# Elastic constant C44, volume per atom and elastic constant C13 of crystals that contain aluminium

This table covers 9 crystals that contain aluminium. The columns give elastic constant C44, volume per atom and elastic constant C13, calculated with MACE-MPA-0 in MACE 0.3.16.

| crystal | C44 (GPa) | volume per atom (Å³) | C13 (GPa) |
|---|---|---|---|
| GaAlN2 (P-4m2) | 156 | 11.155 | 131.2 |
| HfTiAl4C5 (R3m) | 104 | 11.545 | 105.7 |
| AlN (wurtzite) | 101 | 10.677 | 90.2 |
| TiAlNiRh (P4mm) | 77 | 13.517 | 156.3 |
| Al5As4P (I-4) | 51 | 22.807 | 71.7 |
| Cr2AlSi (P6_3/mmc) | 43 | 12.422 | 66.3 |
| Al2B2Sb2AsP (R3m) | 33 | 20.459 | 45.5 |
| Al2Ga4SbAs5 (P3m1) | 25 | 24.530 | 35.2 |
| AlIn4As5 (R3m) | 19 | 28.336 | 32.8 |

GaAlN2 has the highest elastic constant C44 in the table, 156 GPa. The lowest elastic constant C44 belongs to AlIn4As5, with 19 GPa. Where the elastic constant C13 is higher, the elastic constant C44 is mostly higher too. TiAlNiRh and HfTiAl4C5 break the trend. The elastic constant C13 is higher for TiAlNiRh (156.3 GPa) than for HfTiAl4C5 (105.7 GPa). The elastic constant C44 is lower for TiAlNiRh (77 GPa) than for HfTiAl4C5 (104 GPa).